Computed density of states near the Fermi level, substitution energy and change in volume per atom for scandium-doped crystals

The density of states near the Fermi level, substitution energy and change in volume per atom reported here for 9 scandium-doped crystals are calculated values. I obtained them with HSE06, as implemented in the unnamed code, and list them in the table.

| crystal | crystal structure | defect | DOS within 0.4 eV of the Fermi level (states/eV per atom) | substitution energy (eV) | change in volume (%) |
|---|---|---|---|---|---|
| YB4 | P4/mbm | Sc-doped, cell of 40 atoms | 0.096 | 0.75 | -0.873 |
| NbN | WC type | Sc-doped, cell of 36 atoms | 0.213 | 0.49 | 0.187 |
| HfSi2 | Cmcm | Sc-doped, cell of 30 atoms | 0.179 | -0.17 | 0.223 |
| TaC | rock salt | Sc-doped, cell of 54 atoms | 0.233 | -1.09 | 0.225 |
| Ti3In3Ir2 | P-62m | Sc-doped, cell of 24 atoms | 0.267 | -0.42 | 1.308 |
| WSi2 | I4/mmm | Sc-doped, cell of 27 atoms | 0.148 | 1.01 | 1.808 |
| TaV2 | cubic Laves | Sc-doped, cell of 24 atoms | 1.033 | 1.94 | 2.097 |
| AlNi | CsCl type | Sc-doped, cell of 32 atoms | 0.339 | 2.47 | 4.059 |
| NiSi2 | fluorite | Sc-doped, cell of 24 atoms | 0.241 | 2.61 | 5.580 |

I observe a general tendency for the change in volume per atom to be larger in crystals whose density of states near the Fermi level is higher, with some exceptions. This does not hold for Sc-doped NbN and Sc-doped WSi2. Although Sc-doped NbN has the higher density of states near the Fermi level (0.213 states/eV per atom against 0.148 states/eV per atom), its change in volume per atom (0.187 %) is smaller than that of Sc-doped WSi2 (1.808 %). I also find the opposite behaviour for Sc-doped TaV2 and Sc-doped NiSi2, where the higher density of states near the Fermi level belongs to Sc-doped TaV2 (1.033 states/eV per atom, compared with 0.241 states/eV per atom for Sc-doped NiSi2) but the change in volume per atom of Sc-doped TaV2, 2.097 %, is smaller than the 5.580 % obtained for Sc-doped NiSi2. I find the highest density of states near the Fermi level for Sc-doped TaV2 (1.033 states/eV per atom) and the lowest density of states near the Fermi level for Sc-doped YB4 (0.096 states/eV per atom). Each defect is treated as neutral, and atoms exchanged in forming it are referred to the pure elements.